**Summary of band gap and effective electron mass in crystals that contain bismuth**

For 13 crystals that contain bismuth, band gap and effective electron mass were calculated with r2SCAN in GPAW and are tabulated below.

```
crystal	structure	band gap (eV)	electron mass (mₑ)
NaLiBi2Te4	I-4m2	0.6	0.07
NaBiTe2	I4_1/amd	0.6	0.07
Ge2Bi2Se5	Cm	0.5	0.17
Ca6Bi3Br2Cl	P31m	1.5	0.27
Bi2Se3	Pnma	1.3	0.30
Li3Bi	Fm-3m	0.8	0.33
Rb2AgBiCl6	Fm-3m	2.1	0.38
Sn2Bi2O7	Fd-3m	3.1	0.40
SnPbBiSbCl2O4	Amm2	2.5	0.45
K2SnBiAsS6	P3	1.5	0.61
LaAl2Bi5O12	Cm	2.9	0.62
Cs3Bi2AsF18	P-3	3.8	1.71
LaBi3O8	Cm	1.1	1.71
```

Broadly, a crystal with a larger band gap also has a larger effective electron mass. This does not hold for Sn2Bi2O7 and LaBi3O8. Although Sn2Bi2O7 has the larger band gap (3.1 eV against 1.1 eV), its effective electron mass of 0.40 mₑ is smaller than the 1.71 mₑ of LaBi3O8.